The table lists the densities of states near the Fermi level of 11 crystals that contain molybdenum, calculated with SCAN in VASP. Structure relaxation was done separately, with PBEsol, before these calculations. Mean atomic masses are taken from the chemical formula, not calculated.

| crystal | structure | mean atomic mass (u) | DOS within 0.2 eV of the Fermi level (states/eV per atom) |
|---|---|---|---|
| TaCo4Mo | F-43m | 85 | 1.599 |
| NbRu6Mo | P-6m2 | 99 | 1.199 |
| MoN | P6_3/mmc | 55 | 0.343 |
| Cu3Mo2 | P4/nmm | 77 | 0.610 |
| TiMo2Si6 | C222 | 45 | 0.365 |
| TaMoC2 | R-3m | 75 | 0.418 |
| TiMo5 | P2/m | 88 | 0.572 |
| Ni3Mo | Pmmn | 68 | 0.726 |
| RhMo7 | Amm2 | 97 | 0.909 |
| MoSb2 | Pnnm | 113 | 0.717 |
| Mo3Si | Pm-3n | 79 | 0.460 |

A higher mean atomic mass mostly goes with a higher density of states near the Fermi level. The trend does not hold for MoSb2 compared with TaCo4Mo. With a mean atomic mass of 113 u against 85 u, MoSb2 still has the lower density of states near the Fermi level, 0.717 states/eV per atom against 1.599 states/eV per atom. The density of states near the Fermi level ranges from 0.343 states/eV per atom for MoN to 1.599 states/eV per atom for TaCo4Mo.